For 9 crystals of two elements, we calculate the mean nearest-neighbour distance, density and minimum direct gap with PBE+D3+SOC, running the calculations in SIESTA, and collect the results in the table below. The mean atomic mass does not come from the calculations. It follows directly from the chemical formula.

| crystal | mean atomic mass (u) | mean nearest-neighbour distance (Å) | density (g/cm³) | minimum direct gap (eV) |
|---|---|---|---|---|
| AlN (zinc blende) | 20.5 | 1.90 | 3.2 | 4.2 |
| AlP (zinc blende) | 29.0 | 2.38 | 2.3 | 3.4 |
| AlAs (zinc blende) | 51.0 | 2.48 | 3.6 | 2.0 |
| CdCl2 (P6_3mc) | 61.1 | 2.67 | 4.0 | 3.6 |
| AlSb (zinc blende) | 74.4 | 2.69 | 4.1 | 1.3 |
| CdBr2 (P6_3mc) | 90.7 | 2.81 | 5.2 | 2.8 |
| CdI2 (P6_3mc) | 122.1 | 3.02 | 5.6 | 2.2 |
| TeI2 (rutile) | 127.1 | 3.06 | 4.6 | 0.2 |
| K2Se (antifluorite) | 52.4 | 3.33 | 2.3 | 2.3 |

Where the mean nearest-neighbour distance is larger, the mean atomic mass tends to be higher too. With a mean nearest-neighbour distance of 3.33 Å, K2Se outranks CdBr2 at 2.81 Å. Its mean atomic mass, however, comes out lower: 52.4 u for K2Se against 90.7 u for CdBr2.

In the series AlN 1.90 Å, AlP 2.38 Å, AlAs 2.48 Å, AlSb 2.69 Å, only one element changes, moving down a group of the periodic table, and the mean nearest-neighbour distance rises at every step. The mean nearest-neighbour distance ranges from 1.90 Å for AlN up to 3.33 Å for K2Se.